Computed values of density of states near the Fermi level and formation energy for crystals of space group Pmm2

Calculations with rev-vdW-DF2 in VASP yield the density of states near the Fermi level and formation energy of 15 crystals of space group Pmm2, which the table collects.

| crystal | DOS within 0.2 eV of the Fermi level (states/eV per atom) | formation energy (eV/atom) |
|---|---|---|
| FeCoPCl | 0.67 | −0.1607 |
| FeCoPI | 0.59 | −0.1060 |
| FeCoTeSe | 0.55 | −0.1797 |
| Cr2SbIBr2 | 0.49 | −0.3864 |
| TiMnSe2Br2 | 0.47 | −0.9787 |
| Cu2GeSnO6 | 0.47 | −1.1911 |
| CdSnBiSb | 0.46 | 0.0483 |
| CoSbSO2 | 0.41 | −0.6111 |
| FeSbSO2 | 0.41 | −0.7138 |
| Cr2AsIBr2 | 0.33 | −0.4165 |
| GeSn3C4 | 0.29 | 0.7284 |
| Cd2Sn2Te3Se | 0.22 | −0.3303 |
| SnPbNF | 0.21 | −0.6535 |
| Si2GeC | 0.15 | 0.3753 |
| TiPbTeO2 | 0.11 | −1.6027 |

The table shows no clear relation between formation energy and density of states near the Fermi level. Averaged over the 4 crystals that contain oxygen, the formation energy is −1.0297 eV/atom. Over the remaining crystals it is −0.1873 eV/atom.